### Calculated defect formation energy and maximum shift of a host atom for oxygen interstitials

Calculations with r2SCAN in the unnamed code gave the defect formation energy and maximum shift of a host atom of 16 oxygen interstitials, which are collected in the table.

```
crystal	crystal structure	defect	defect formation energy (eV)	max. shift of a host atom (Å)
YAl2	cubic Laves	O interstitial, cell of 49 atoms	-3.79	0.18
CaF2	Pnma	O interstitial, cell of 25 atoms	3.21	0.79
MgTiTa2O8	P2	O interstitial, cell of 25 atoms	2.02	0.59
Cd5SeS4	R3m	O interstitial, cell of 31 atoms	0.13	0.70
Rb2SbCl6	Fm-3m	O interstitial, cell of 37 atoms	0.36	0.83
YScTa2O8	P2	O interstitial, cell of 25 atoms	1.28	0.95
SrZnSbF	P4/nmm	O interstitial, cell of 33 atoms	-1.98	0.44
ZrTi4N5	I4/m	O interstitial, cell of 31 atoms	1.06	0.41
TiB2	P6/mmm	O interstitial, cell of 25 atoms	2.64	0.21
NaZnAs	P4/nmm	O interstitial, cell of 25 atoms	-1.55	0.53
W3Si5Ge	Fmm2	O interstitial, cell of 28 atoms	1.73	0.28
TaSi2	P6_222	O interstitial, cell of 28 atoms	0.19	0.20
GeO2	P4_2/mnm	O interstitial, cell of 49 atoms	6.87	0.59
LiNbO2	P6_3/mmc	O interstitial, cell of 33 atoms	1.40	0.21
TaSnS2	P6_3/mmc	O interstitial, cell of 33 atoms	-2.08	0.37
SrZrNi4P4	C2/m	O interstitial, cell of 31 atoms	-1.09	0.62
```

Among these crystals the maximum shift of a host atom is largest for the O interstitial in YScTa2O8 (0.95 Å) and smallest for the O interstitial in YAl2 (0.18 Å). Within this set, the maximum shift of a host atom gives no clear indication of the defect formation energy.

The defects considered carry no charge, and the pure elements serve as the reference for added or removed atoms.